## Crystals that contain cadmium: maximum zone-centre phonon frequency without LO shift, mean nearest-neighbour distance and minimum optical phonon frequency

The table listed the maximum zone-centre phonon frequency without LO shift, mean nearest-neighbour distance and minimum optical phonon frequency of 13 crystals that contain cadmium, calculated with PBEsol+D3 in SIESTA.

```
crystal       structure  max. phonon at Γ, no LO shift (cm⁻¹)  mean nearest-neighbour distance (Å)  min. optical phonon at Γ (cm⁻¹)
ZnCdF4             Cmmm                                 503.6                                 2.05                            -66.8
Na3LuCdSe4        P-43m                                 272.4                                 2.70                            -32.8
CdHgTeS             R3m                                 287.9                                 2.58                             14.5
Cd4TeS3            P3m1                                 313.9                                 2.52                             18.6
Cd2HgTe2Se        I-4m2                                 188.3                                 2.72                             19.1
MgCd3Se2S2         P3m1                                 367.0                                 2.51                             19.1
Cd5TeSe2S2        I-4m2                                 298.3                                 2.57                             20.2
Cd4TeSe3          P-43m                                 198.6                                 2.65                             29.9
CdCu2SiSe2S2       Fmm2                                 481.6                                 2.27                             39.0
Cd2SeS           P4/mmm                                 220.7                                 2.75                             39.9
ZnCd3SeS3           R3m                                 321.7                                 2.39                             43.6
ZnCdSi2As4          I-4                                 404.4                                 2.40                             53.7
CaCdF4             Pmmn                                 392.9                                 2.34                             93.5
```

The largest mean nearest-neighbour distance was calculated for Cd2SeS, at 2.75 Å, and the smallest mean nearest-neighbour distance for ZnCdF4, at 2.05 Å. The table showed a tendency for crystals of higher maximum zone-centre phonon frequency without LO shift to have a smaller mean nearest-neighbour distance. An exception was Na3LuCdSe4: its maximum zone-centre phonon frequency without LO shift of 272.4 cm⁻¹ was higher than the 198.6 cm⁻¹ of Cd4TeSe3, yet its mean nearest-neighbour distance, 2.70 Å, was larger than that of Cd4TeSe3, 2.65 Å. The phonon frequencies in the table were recorded with imaginary values shown as negative ones. Any such value indicated that the structure was unstable in this form.